**Table of ionisation energy, surface energy and band gap for films with (11-20) faces that contain chlorine**

We use VASP to calculate, with PBEsol, the ionisation energy, surface energy and band gap of 17 films with (11-20) faces that contain chlorine. The table collects the results.

\begin{tabular}{lrrrrr}
\hline
crystal & crystal structure & film & ionisation energy (eV) & surface energy (J/m²) & band gap (eV) \\
\hline
Cs2TiPCl(11-20) & P-6m2 & 4.3 Å & 2.546 & 0.317 & 0.19 \\
Li4NCl(11-20) & R-3m & 5.4 Å & 3.023 & 0.557 & 1.41 \\
Ca2SbCl(11-20) & P3m1 & 9.2 Å & 4.089 & 0.502 & 1.29 \\
Li3AgPCl(11-20) & R3m & 7.1 Å & 4.440 & 0.345 & 1.79 \\
Mg2AsCl(11-20) & R3m & 6.5 Å & 4.631 & 0.249 & 0.64 \\
GeSnPCl(11-20) & R3m & 5.9 Å & 4.835 & 0.407 & 0.35 \\
Mg2PCl(11-20) & P-6m2 & 9.0 Å & 5.029 & 0.196 & 1.75 \\
MgCdAsCl(11-20) & P3m1 & 6.6 Å & 5.070 & 0.296 & 0.62 \\
Cd2AsCl(11-20) & R3m & 8.8 Å & 5.222 & 0.148 & 0.85 \\
Li2HCl(11-20) & R-3m & 11.6 Å & 5.352 & 0.324 & 3.60 \\
Na4TlBrCl4(11-20) & R-3m & 6.1 Å & 5.441 & 0.300 & 2.77 \\
Ag2BrCl(11-20) & R-3m & 7.9 Å & 5.643 & 0.339 & 0.97 \\
NaAgBrCl(11-20) & R3m & 4.1 Å & 5.837 & 0.215 & 2.70 \\
K5Br2Cl3(11-20) & R-3m & 4.5 Å & 5.875 & 0.226 & 4.37 \\
NaLiCl2(11-20) & R-3m & 5.6 Å & 6.170 & 0.351 & 4.37 \\
LiAgCl2(11-20) & R3m & 4.0 Å & 6.367 & 0.128 & 3.36 \\
Cd2H2BrClO2(11-20) & P3m1 & 7.4 Å & 7.062 & 0.349 & 2.80 \\
\hline
\end{tabular}

If we take the 3 crystals that contain sodium, their band gap averages 3.28 eV. The rest average 1.71 eV. On the whole, the crystals with the higher ionisation energy also have the larger band gap. MgCdAsCl(11-20) and Li4NCl(11-20) break the tendency. The ionisation energy is higher for MgCdAsCl(11-20) (5.070 eV, against 3.023 eV), while the band gap is smaller for MgCdAsCl(11-20) (0.62 eV, against 1.41 eV).